Table of density and volume per atom for crystals that contain hafnium

The following data cover 14 crystals that contain hafnium. Their density and volume per atom were calculated with PET-OMAD-S, using UPET. Mean atomic masses are taken from the formulae and do not come from the calculations.

| crystal | structure | mean atomic mass (u) | density (g/cm³) | volume per atom (Å³) |
|---|---|---|---|---|
| Hf3Ti4N7 | R-3m | 58.93 | 9.60 | 10.194 |
| HfSi5N8 | I-4 | 30.78 | 4.87 | 10.505 |
| HfTiCN | P4/mmm | 63.09 | 9.75 | 10.742 |
| ZrHfO4 | P4/nbm | 55.62 | 8.51 | 10.857 |
| Hf3TiO8 | Immm | 59.28 | 8.31 | 11.847 |
| HfTi2Si3C6 | Cm | 35.88 | 4.94 | 12.071 |
| Sr2HfTiO6 | Fm-3m | 49.76 | 6.50 | 12.714 |
| HfSnPb2O6 | P4/mmm | 80.76 | 9.79 | 13.699 |
| Hf3S3N2 | P-62m | 82.46 | 8.93 | 15.335 |
| HfCu | Cm | 121.02 | 12.24 | 16.419 |
| Hf3B2 | P6_3/mmc | 111.42 | 11.13 | 16.617 |
| HfSnO4 | Pmma | 60.20 | 4.94 | 20.217 |
| HfPbS3 | cubic perovskite | 96.37 | 6.81 | 23.508 |
| HfSnS4 | Pmma | 70.91 | 4.78 | 24.658 |

The largest volume per atom in the table belongs to HfSnS4, at 24.658 Å³, and the smallest to Hf3Ti4N7, at 10.194 Å³. The mean atomic masses and volumes per atom broadly rise together: crystals with a higher mean atomic mass mostly show a larger volume per atom. Compare HfTiCN with Sr2HfTiO6: the mean atomic mass is 63.09 u for HfTiCN and 49.76 u for Sr2HfTiO6, so higher for HfTiCN, whereas the volume per atom of HfTiCN, 10.742 Å³, is smaller than that of Sr2HfTiO6, 12.714 Å³. Of the crystals listed, 3 contain sulfur. Their mean volume per atom is 21.167 Å³, compared with 13.262 Å³ for the others. With mean atomic masses of 59.28 u and 60.20 u, Hf3TiO8 and HfSnO4 are hardly distinguishable by mean atomic mass, yet the volume per atom is 11.847 Å³ for the one and 20.217 Å³ for the other.